We calculated the effective electron mass and effective hole mass of 10 crystals of space group R3m. The method was LDA, and the program was SIESTA. The results are in the table. Before these calculations, the structures were relaxed with r2SCAN. These were calculated crystals. The calculations did not show that all can be made, and some exist only on paper.

| crystal | electron mass (mₑ) | hole mass (mₑ) |
|---|---|---|
| Al4CdAs4S | 0.120 | 0.26 |
| MgZnCd3Te5 | 0.070 | 0.18 |
| AlGaIn2P4 | 0.108 | 0.20 |
| Al4CdAs4Se | 0.098 | 0.25 |
| Al4CdAs4Te | 0.089 | 0.31 |
| SiC | 0.352 | 0.64 |
| Al4SbAs2P | 0.329 | 0.26 |
| MgZn2Cd2Te5 | 0.072 | 0.21 |
| Al3Ga2As5 | 0.069 | 0.15 |
| ZnCd4Te4Se | 0.041 | 0.11 |

Of all the crystals, SiC reached the largest effective hole mass: 0.64 mₑ. ZnCd4Te4Se had the smallest effective hole mass: 0.11 mₑ. A larger effective electron mass generally went with a larger effective hole mass. This was a tendency, not a strict rule. The tendency failed for AlGaIn2P4 and Al4CdAs4Te. AlGaIn2P4 had a larger effective electron mass (0.108 mₑ against 0.089 mₑ). But its effective hole mass of 0.20 mₑ was smaller than the 0.31 mₑ of Al4CdAs4Te. Among the crystals that contain zinc, 3 in all, the effective hole mass averaged 0.17 mₑ. The remaining crystals averaged 0.30 mₑ. Consider Al4CdAs4S 0.26 mₑ, Al4CdAs4Se 0.25 mₑ, Al4CdAs4Te 0.31 mₑ. Only one element changed, moving down a group. The effective hole mass rose at some steps and fell at others.